I calculated the density, mean nearest-neighbour distance and minimum direct gap for 11 crystals of three elements with r2SCAN, using GPAW, and put the results in the table below.

```
crystal          structure  density (g/cm³)  mean nearest-neighbour distance (Å)  minimum direct gap (eV)
ScPtSb        half-Heusler              9.4                                 2.75                    1.111
MgCdSe2              P-6m2              4.7                                 2.63                    1.121
RbSe3Cl                R3m              3.5                                 2.67                    1.278
Ga3AlAs4             I-42m              4.9                                 2.46                    1.339
Li2CuSb              F-43m              5.3                                 2.73                    1.401
AgSbS2                 R3m              4.7                                 2.52                    1.612
LiInSe2             Pna2_1              4.4                                 2.57                    2.159
TaBrO2              P4/mmm              6.2                                 2.11                    2.498
CsBrO3                 R3m              4.3                                 2.00                    4.356
Mg3ZnO4             P4/mmm              4.4                                 2.10                    4.405
NaMgF3    cubic perovskite              2.9                                 2.11                    7.513
```

At the top end for mean nearest-neighbour distance is ScPtSb with 2.75 Å. At the bottom is CsBrO3 with 2.00 Å. The minimum direct gap and the mean nearest-neighbour distance tend to move in opposite directions here. Where the minimum direct gap is larger, the mean nearest-neighbour distance is usually smaller.

Li2CuSb doesn't fit that tendency. Its minimum direct gap is larger than that of MgCdSe2 (1.401 eV against 1.121 eV), yet its mean nearest-neighbour distance is larger (2.73 Å against 2.63 Å). LiInSe2 and Ga3AlAs4 are another exception: LiInSe2 has the larger minimum direct gap (2.159 eV against 1.339 eV), but its mean nearest-neighbour distance is larger (2.57 Å against 2.46 Å).